**Results for crystals of four elements: minimum optical phonon frequency and maximum zone-centre phonon frequency without LO shift**

The table lists the minimum optical phonon frequency and maximum zone-centre phonon frequency without LO shift of 12 crystals of four elements, calculated with LDA in the unnamed code.

| crystal | structure | min. optical phonon at Γ (cm⁻¹) | max. phonon at Γ, no LO shift (cm⁻¹) |
|---|---|---|---|
| Ru2PS2Br | P2_1 | 148.9 | 463.87 |
| ZrHfAs3Se | P4mm | 94.8 | 241.97 |
| MgSc4Al2Cd | R-3m | 89.4 | 288.78 |
| Al8Co3Ni4Rh | P4/mmm | 63.8 | 404.78 |
| Mg2ZnCdO4 | P3m1 | 54.0 | 637.93 |
| Al2InBAs4 | R3m | 41.8 | 630.14 |
| Ga3InSbP3 | Pmm2 | 38.7 | 352.69 |
| Al6Sb3As2P | P3m1 | 35.9 | 426.48 |
| SrTiSeO2 | Pmm2 | -127.4 | 764.65 |
| La2TiVO6 | Fm-3m | -131.3 | 754.81 |
| SrCaHf2O6 | I-42m | -138.4 | 844.21 |
| La2RuSbO6 | Fm-3m | -239.6 | 692.00 |

In general, a higher minimum optical phonon frequency goes with a lower maximum zone-centre phonon frequency without LO shift in this table, although the relation does not hold for every pair. An exception to this tendency is Ru2PS2Br: its minimum optical phonon frequency is higher than that of Ga3InSbP3 (148.9 cm⁻¹ against 38.7 cm⁻¹), yet its maximum zone-centre phonon frequency without LO shift is higher (463.87 cm⁻¹ against 352.69 cm⁻¹). The minimum optical phonon frequency ranges from -239.6 cm⁻¹ for La2RuSbO6 to 148.9 cm⁻¹ for Ru2PS2Br.

Negative frequencies in the table above stand for imaginary phonon frequencies, and their presence means that the structure is not stable in the form considered. The ability to make all of these crystals is not demonstrated by the calculations. Some exist only on paper.